The table lists the maximum atomic spin moment and density of states near the Fermi level of 8 films that contain cobalt, calculated with PBE in SIESTA. All structures had been relaxed with PBEsol prior to the calculations.

| crystal | crystal structure | film | max. spin moment of an atom (μB) | DOS within 0.2 eV of the Fermi level (states/eV per atom) |
|---|---|---|---|---|
| CoNiCu(010) | Imm2 | 5.3 Å | 1.8 | 1.2 |
| CoRu3(100) | Imm2 | 8.0 Å | 1.8 | 1.4 |
| Co3Cu2(001) | C2/m | 3.9 Å | 1.7 | 1.1 |
| Fe2CoO3(001) | I4/mmm | 19.0 Å | 3.7 | 0.7 |
| CoPt(110) | P4/mmm | 7.5 Å | 2.0 | 1.5 |
| FeCoB(010) | Ima2 | 7.5 Å | 2.8 | 0.8 |
| LaCo2P2(101) | I4/mmm | 10.6 Å | 0.0 | 0.8 |
| MnCoNiPt(110) | Pmm2 | 8.5 Å | 3.8 | 1.0 |

For MnCoNiPt(110) the maximum atomic spin moment is 3.8 μB, the largest maximum atomic spin moment listed. For LaCo2P2(101) it is 0.0 μB, the smallest maximum atomic spin moment listed. Across these crystals, the density of states near the Fermi level does not follow the maximum atomic spin moment in any clear way.